## Calculated Fermi velocity and density of states near the Fermi level for crystals of two elements

All 14 crystals of two elements in the table were calculated in FLEUR MaX-R8.1 with WC, and the Fermi velocity and density of states near the Fermi level given are the resulting values. Structures were not relaxed in these runs but taken from a prior relaxation with PBE.

| crystal | structure | mean Fermi velocity (×10⁵ m/s) | DOS within 0.2 eV of the Fermi level (states/eV per atom) |
|---|---|---|---|
| TaAs | WC type | 3.826 | 0.15 |
| TaAl3 | I4/mmm | 3.450 | 0.16 |
| Ge3C | P3m1 | 4.529 | 0.20 |
| GePb | zinc blende | 8.138 | 0.20 |
| NiSi | Pmmn | 5.686 | 0.29 |
| TaC | rock salt | 9.400 | 0.32 |
| CoSi2 | fluorite | 7.394 | 0.35 |
| AgPb | CsCl type | 10.726 | 0.38 |
| HfP | rock salt | 8.845 | 0.41 |
| AgPt | R-3m | 8.193 | 0.42 |
| NbMo | Cmmm | 7.556 | 0.64 |
| CuPt2 | I4/mmm | 3.499 | 1.21 |
| TiPt | CsCl type | 3.811 | 1.46 |
| TaV | Cmmm | 3.891 | 1.71 |

TaV has the highest density of states near the Fermi level in the table, at 1.71 states/eV per atom, while TaAs has the lowest density of states near the Fermi level, at 0.15 states/eV per atom. Across these crystals, the density of states near the Fermi level and the Fermi velocity do not appear to be related in any obvious way. Taking only the 3 crystals that contain platinum, the mean density of states near the Fermi level is 1.03 states/eV per atom. For the others it is 0.44 states/eV per atom.